Maximum zone-centre phonon frequency without LO shift and transverse speed of sound of crystals that contain selenium

The table lists the maximum zone-centre phonon frequency without LO shift and transverse speed of sound of 13 crystals that contain selenium, calculated with PET-MAD-S 1.6 in UPET.

\begin{tabular}{lrrr}
\hline
crystal & structure & max. phonon at Γ, no LO shift (cm⁻¹) & transverse speed of sound (km/s) \\
\hline
Al2SeS & Pmn2\_1 & 462.17 & 2.59 \\
InCuSe2 & Pmn2\_1 & 233.22 & 1.85 \\
Cd2SeS & R-3m & 226.62 & 2.25 \\
ZnCdSe2 & P3m1 & 207.60 & 1.95 \\
Ag2SnTe2Se & Cmc2\_1 & 190.69 & 1.31 \\
Pb6TeSe2S3 & C2/m & 188.35 & 1.70 \\
ZnPbSe2 & R-3m & 171.48 & 1.67 \\
Cd6Te5Se & Cm & 163.53 & 1.52 \\
Cd2PbSe3 & P-3m1 & 162.69 & 1.90 \\
Cd2TeSe & P-4m2 & 159.85 & 1.56 \\
CdHg2SnSe4 & Pmmm & 149.88 & 1.67 \\
Zn6Te5Se & Cmmm & 148.85 & 2.12 \\
GaIn2Se3 & Immm & 142.89 & 1.91 \\
\hline
\end{tabular}

The transverse speed of sound showed no clear dependence on maximum zone-centre phonon frequency without LO shift across the table.